# Calculated shear modulus, maximum zone-centre phonon frequency without LO shift and longitudinal speed of sound of crystals of space group R3

For 8 crystals of space group R3, the shear modulus, maximum zone-centre phonon frequency without LO shift and longitudinal speed of sound given below were calculated with MACE-MPA-0, using MACE.

```
crystal	shear modulus (GPa)	max. phonon at Γ, no LO shift (cm⁻¹)	longitudinal speed of sound (km/s)
Mg2TiGeS6	18.84	348.3	5.312
V3FeSi4	53.11	423.1	6.575
Ru4Si3C	74.29	523.0	5.607
TiRu2BiO6	22.19	555.9	5.260
LiAlSn2O6	75.80	659.1	6.610
AlGa5N6	102.63	670.7	7.315
HfAl2SnO6	65.07	695.7	6.062
Nb2GeO6	32.71	902.0	4.580
```

The table shows a tendency for the longitudinal speed of sound to rise with the shear modulus. Ru4Si3C and V3FeSi4 are one exception. Ru4Si3C has the higher shear modulus of the two, 74.29 GPa compared with 53.11 GPa, while its longitudinal speed of sound, 5.607 km/s, is lower than that of V3FeSi4, 6.575 km/s.